### Table of ionisation energy and minimum direct gap for films with (010) faces

The table lists 8 films with (010) faces together with their ionisation energy and minimum direct gap, as calculated with HSE06@PBE in GPAW 26.7.0. Before these calculations, we relaxed all structures with PBE.

\begin{tabular}{lrrrr}
\hline
crystal & crystal structure & film & ionisation energy (eV) & minimum direct gap (eV) \\
\hline
SiGeO4(010) & Cmmm & 15.5 Å & 9.06 & 3.89 \\
CaMgF4(010) & Cmmm & 3.6 Å & 8.60 & 6.07 \\
RbAuBr3(010) & C2/m & 11.2 Å & 6.93 & 1.77 \\
MgZnO2(010) & C2/m & 6.1 Å & 6.35 & 2.67 \\
AlGaInP3(010) & Imm2 & 6.0 Å & 5.78 & 1.51 \\
SiGe(010) & Pmm2 & 5.9 Å, H-capped & 5.14 & 2.25 \\
Ca4LiGaAs4(010) & Cm & 4.2 Å & 4.87 & 1.71 \\
Si2Ge3Sn(010) & Imm2 & 12.3 Å, H-capped & 4.51 & 1.19 \\
\hline
\end{tabular}

The minimum direct gap is largest for CaMgF4(010) and smallest for Si2Ge3Sn(010), with values of 6.07 eV and 1.19 eV. On the whole, the ionisation energy follows the minimum direct gap upward, although some crystals may not fit the trend. CaMgF4(010) and SiGeO4(010) go against this. The minimum direct gap of CaMgF4(010) is larger (6.07 eV versus 3.89 eV), but its ionisation energy, 8.60 eV, is lower than the 9.06 eV of SiGeO4(010).